# Comparing point defects in crystals that contain oxygen by distance to the site's neighbours and change in volume per atom

Below you will find 7 point defects in crystals that contain oxygen. Their distance to the site's neighbours and change in volume per atom were calculated with SevenNet-0, and SevenNet 0.13.0 was the program used.

| crystal | crystal structure | defect | mean distance to neighbours (Å) | change in volume (%) |
|---|---|---|---|---|
| CaCo4O8 | R-3m | F-doped, cell of 26 atoms | 2.0170 | 0.3 |
| Ni3TeO6 | R3 | Cl-doped, cell of 40 atoms | 2.3288 | 2.5 |
| ScInSi2O7 | C2 | 7.14% N | 1.6976 | 1.0 |
| LuVO4 | I4_1/a | Ge-doped, cell of 24 atoms | 1.7902 | −0.3 |
| KPd2O3 | R-3m | Na-doped, cell of 48 atoms | 2.6841 | −1.1 |
| TiO2 | I4_1/amd | 10% Sb | 2.0101 | 2.1 |
| Zn2BiSbO6 | R-3 | N-doped, cell of 30 atoms | 1.9810 | −0.9 |

Among these crystals, Na-doped KPd2O3 has the largest distance to the site's neighbours (2.6841 Å). The smallest value, 1.6976 Å, is found for ScInSi2O7 with 7.14% N. It is worth checking whether distance to the site's neighbours and change in volume per atom are related. For these crystals, no clear link can be seen. Even with almost the same distance to the site's neighbours, 2.0170 Å for F-doped CaCo4O8 and 2.0101 Å for TiO2 with 10% Sb, these two crystals differ clearly in change in volume per atom, at 0.3 % and 2.1 %.